## Table of bulk modulus and shear modulus for crystals of space group Cc

This table holds calculated values for 16 crystals of space group Cc. It gives their bulk modulus and shear modulus. PET-OMat-S in UPET was used. The mean atomic mass is not a calculated result. It follows from the formula.

```
crystal    bulk modulus (GPa)  shear modulus (GPa)  mean atomic mass (u)
Fe2NiC                  200.3                72.54                 45.60
PdPt3Si4                167.1                62.67                100.50
PdPtSi2                 159.1                62.08                 89.42
Ni2BC                   131.4                45.38                 35.05
Li2VO3                  105.4                79.45                 18.80
Mg2VAlO6                104.2                48.80                 22.25
NbVO5                    99.8                54.48                 31.98
NbAlBi                   85.8                39.61                109.62
Al3AsP2                  77.2                44.13                 36.30
AlGa2As3                 61.9                39.38                 65.20
InAuSn3                  49.6                11.23                133.58
AlGaInSb3                43.3                23.75                 96.13
In2AuSb3                 39.6                 3.85                131.98
ZnCdHgTe3                36.3                15.64                126.86
BaPI                     26.0                 9.09                 98.40
HfAu2S3                   5.8                 4.52                111.44
```

Crystals with a higher bulk modulus mostly have a higher shear modulus. The tendency does not hold for PdPt3Si4 and Li2VO3. The bulk modulus of PdPt3Si4 is higher (167.1 GPa, against 105.4 GPa for Li2VO3). Its shear modulus is lower (62.67 GPa, against 79.45 GPa). Compare Li2VO3 (bulk modulus 105.4 GPa) with Mg2VAlO6 (bulk modulus 104.2 GPa). The bulk modulus is nearly the same. The shear modulus is not: 79.45 GPa against 48.80 GPa. The largest value of the shear modulus is 79.45 GPa, for Li2VO3. The smallest is 3.85 GPa, for In2AuSb3.